Here we look at 6 films that contain sulfur. Their electron affinity, band gap and ionisation energy were calculated with PBEsol+D3(BJ), using VASP, and are collected in the table. The structures were not relaxed with the same method: that step was done earlier with r2SCAN.

```
crystal           crystal structure    film  electron affinity (eV)  band gap (eV)  ionisation energy (eV)
SrAgSF(100)                  P4/nmm   8.1 Å                    2.99           0.91                     3.9
Cu2S(001)                  P4_32_12   5.2 Å                    3.50           1.17                     4.7
La2SO2(10-11)                 P-3m1  12.4 Å                    2.03           2.80                     4.8
Zn2CdSeS2(100)                I-4m2   7.9 Å                    4.05           1.78                     5.8
LaSO(110)                      Cmce  13.4 Å                    1.89           1.69                     3.6
Zn2BeSe2S(11-20)               P3m1   3.8 Å                    3.09           3.11                     6.2
```

As a rule, the ionisation energy and the band gap rise together here, although the rule need not hold for every pair. Not every pair follows this. Although SrAgSF(100) has a higher ionisation energy than LaSO(110) (3.9 eV against 3.6 eV), its band gap is smaller (0.91 eV against 1.69 eV).